## Table of maximum shift of a host atom, defect formation energy and outward shift of the neighbours for zinc vacancies in crystals that contain oxygen

The following table holds calculated values. It gives the maximum shift of a host atom, defect formation energy and outward shift of the neighbours for 21 zinc vacancies in crystals that contain oxygen. The calculations used PET-OMat-S in UPET.

| crystal | crystal structure | defect | max. shift of a host atom (Å) | defect formation energy (eV) | mean outward shift of neighbours (Å) |
|---|---|---|---|---|---|
| Mg2Zn3O5 | R3m | Zn vacancy (site 1 of 3), cell of 29 atoms | 0.258 | 5.395 | 0.24 |
| MgZnGe2O6 | Pmc2_1 | Zn vacancy, cell of 39 atoms | 0.227 | 5.166 | 0.12 |
| ZnSiO3 | R32 | Zn vacancy, cell of 39 atoms | 0.372 | 4.193 | 0.07 |
| ScZnInO4 | R3m | Zn vacancy, cell of 48 atoms | 0.468 | 5.327 | 0.37 |
| MgZn3O4 | P3m1 | Zn vacancy (site 1 of 3), cell of 31 atoms | 0.233 | 5.360 | 0.18 |
| MgZn4O5 | Imm2 | Zn vacancy (site 2 of 2), cell of 29 atoms | 0.236 | 5.427 | 0.22 |
| MgZn3Cd2O6 | C2 | Zn vacancy (site 1 of 2), cell of 35 atoms | 0.400 | 5.465 | 0.36 |
| ZnAlInO4 | R3m | Zn vacancy, cell of 48 atoms | 0.185 | 5.545 | 0.16 |
| Mg2Zn5O7 | R3m | Zn vacancy (site 3 of 5), cell of 41 atoms | 0.245 | 5.247 | 0.24 |
| InGaZnO4 | R3m | Zn vacancy, cell of 27 atoms | 0.207 | 5.773 | 0.18 |
| Mg3ZnO4 | Pm-3m | Zn vacancy, cell of 31 atoms | 0.145 | 3.667 | 0.15 |
| Zn2Al3GaO8 | R-3m | Zn vacancy, cell of 27 atoms | 0.105 | 6.155 | 0.09 |
| Zn2SiO4 | I-42d | Zn vacancy, cell of 27 atoms | 0.141 | 6.144 | 0.11 |
| MgZnO2 | C2/m | Zn vacancy, cell of 47 atoms | 0.146 | 3.987 | 0.14 |
| MgZnCd2O4 | P3m1 | Zn vacancy, cell of 31 atoms | 0.283 | 5.505 | 0.25 |
| ZnCdO2 | P3m1 | Zn vacancy (site 1 of 2), cell of 31 atoms | 0.271 | 5.475 | 0.25 |
| ZnBe3O4 | Amm2 | Zn vacancy, cell of 31 atoms | 0.223 | 4.244 | 0.00 |
| Mg3Zn4O7 | R3m | Zn vacancy (site 2 of 4), cell of 41 atoms | 0.254 | 5.390 | 0.25 |
| Mg3Zn2O5 | R-3m | Zn vacancy, cell of 39 atoms | 0.096 | 4.656 | 0.09 |
| Mg2ZnO3 | P-3m1 | Zn vacancy, cell of 23 atoms | 0.095 | 5.028 | 0.09 |
| Mg4ZnO5 | R-3m | Zn vacancy, cell of 39 atoms | 0.094 | 4.735 | 0.08 |

The table shows a tendency. The outward shift of the neighbours mostly grows with the maximum shift of a host atom. The Zn vacancy in ZnSiO3 and the Zn vacancy in InGaZnO4 go against this tendency. The maximum shift of a host atom of the Zn vacancy in ZnSiO3 is larger, at 0.372 Å against 0.207 Å. Yet its outward shift of the neighbours is smaller, at 0.07 Å against 0.18 Å.

The Zn vacancy in ZnBe3O4 and the Zn vacancy in Zn2SiO4 form another exception. The Zn vacancy in ZnBe3O4 has the larger maximum shift of a host atom, at 0.223 Å against 0.141 Å. Yet its outward shift of the neighbours is smaller, at 0.00 Å against 0.11 Å. No crystal in the table has an outward shift of the neighbours above that of the Zn vacancy in ScZnInO4, which is 0.37 Å. None has an outward shift of the neighbours below that of the Zn vacancy in ZnBe3O4, which is 0.00 Å. The mean outward shift of the neighbours is 0.29 Å for the 3 crystals that contain cadmium. It is 0.15 Å for all other crystals.

We consider neutral defects only. Each energy assumes that atoms are exchanged with the pure elements.